The density, volume per atom and formation energy shown for these 12 crystals with the antifluorite structure are calculated values, obtained with MACE-MPA-0 in MACE 0.3.16.

```
crystal,density (g/cm³),volume per atom (Å³),formation energy (eV/atom)
Pt2Si,14.828,15.6,-0.729
Mg2Ni,3.033,19.6,0.041
Ir2B,17.585,12.4,-0.015
V2Ni,6.087,14.6,0.446
Hf2Ni,11.552,19.9,0.010
Cd2Pt,10.424,22.3,-0.244
Ir2N,18.394,12.0,1.343
Ir2P,16.141,14.2,-0.412
Ru2P,9.019,14.3,-0.326
Ag2O,8.056,15.9,0.034
Na2S,1.819,23.7,-1.086
Ca2Sn,3.095,35.6,-0.609
```

- Ir2N has the smallest volume per atom in the set, 12.0 Å³, while that of Ca2Sn is the largest, at 35.6 Å³.
- In most rows, density and volume per atom pull in opposite directions: a higher density usually comes with a smaller volume per atom.
- The rule does not hold for every pair. Hf2Ni has a higher density than V2Ni (11.552 g/cm³ against 6.087 g/cm³), yet a larger volume per atom (19.9 Å³ against 14.6 Å³).
- The atoms of Hf2Ni average 139 u, those of V2Ni only 54 u. Since density equals mean atomic mass divided by volume per atom, this difference in mass is enough to make Hf2Ni the denser crystal despite its larger volume per atom.